# Crystals of space group P4/mmm that contain nitrogen and their calculated lattice parameter c and maximum zone-centre phonon frequency without LO shift

Calculations with SIESTA at the optB88-vdW level supply the lattice parameter c and maximum zone-centre phonon frequency without LO shift of the 8 crystals of space group P4/mmm that contain nitrogen assembled in the table.

\begin{tabular}{lrr}
\hline
crystal & c (Å) & max. phonon at Γ, no LO shift (cm⁻¹) \\
\hline
Li2PbAsN & 4.8399 & 527.7 \\
ZrTiCN & 4.5332 & 633.9 \\
ZrHfN2 & 4.5773 & 498.9 \\
HfTiCN & 4.5030 & 634.4 \\
TiMoCN & 4.3080 & 577.5 \\
ScInN2 & 4.6648 & 495.8 \\
HfGeN2 & 4.6373 & 400.7 \\
La2PN & 5.7532 & 264.8 \\
\hline
\end{tabular}

In most of these crystals a higher maximum zone-centre phonon frequency without LO shift is matched by a smaller lattice parameter c, although this holds as a tendency rather than a rule. One departure from the trend concerns Li2PbAsN and HfGeN2. Although the maximum zone-centre phonon frequency without LO shift of Li2PbAsN is higher, at 527.7 cm⁻¹ compared with 400.7 cm⁻¹, its lattice parameter c is larger, 4.8399 Å against 4.6373 Å. A mean lattice parameter c of 4.4481 Å is found for the 3 crystals that contain titanium, whereas the others reach an average of 4.8945 Å. The lattice parameter c spans the range from 4.3080 Å for TiMoCN to 5.7532 Å for La2PN.